Calculated outward shift of the neighbours, defect formation energy and maximum shift of a host atom for point defects in crystals that contain gold

Below are the outward shift of the neighbours, defect formation energy and maximum shift of a host atom of 10 point defects in crystals that contain gold. Every value was computed with PBE using VASP 6.6.1.

| crystal | crystal structure | defect | mean outward shift of neighbours (Å) | defect formation energy (eV) | max. shift of a host atom (Å) |
|---|---|---|---|---|---|
| CsAuBr3 | I4/mmm | Au vacancy (2-fold site), cell of 29 atoms | 0.4 | 1.30 | 0.4 |
| InAgAu3 | P3m1 | Au vacancy (next to 2 Ag, 6 Au and 3 In), cell of 29 atoms | -0.1 | 0.65 | 0.3 |
| InAuSe2 | – | Au vacancy, sheet, cell of 35 atoms | -0.3 | -0.35 | 0.3 |
| LuInAu2 | Heusler | Lu-on-Au antisite, cell of 32 atoms | 0.2 | 1.00 | 0.2 |
| LiAuS | Fddd | Au vacancy, cell of 23 atoms | 0.0 | 1.16 | 0.2 |
| Zr4CoAu | I422 | Zr-on-Co antisite, cell of 24 atoms | 0.1 | 1.38 | 0.2 |
| CuAu2 | P-3m1 | Au vacancy, cell of 26 atoms | -0.1 | 0.66 | 0.1 |
| LiZn2Au | Heusler | Au-on-Li antisite, cell of 32 atoms | 0.0 | 0.81 | 0.1 |
| Au5Sn | R32 | Au-on-Sn antisite, cell of 24 atoms | 0.0 | 0.13 | 0.0 |
| AgAu | R-3m | Au-on-Ag antisite, cell of 32 atoms | 0.0 | -0.09 | 0.0 |

The defect formation energy ranges from -0.35 eV for the Au vacancy in InAuSe2 up to 1.38 eV for the Zr-on-Co antisite in Zr4CoAu. Crystals with a higher defect formation energy mostly show a larger outward shift of the neighbours as well, with some exceptions. Comparing the Au vacancy in CuAu2 and the Au-on-Ag antisite in AgAu shows an exception. The defect formation energy is higher for the Au vacancy in CuAu2 (0.66 eV) than for the Au-on-Ag antisite in AgAu (-0.09 eV). The outward shift of the neighbours, however, is smaller for the Au vacancy in CuAu2 (-0.1 Å) than for the Au-on-Ag antisite in AgAu (0.0 Å). Defect energies here are for neutral defects, with atoms exchanged with the pure elements.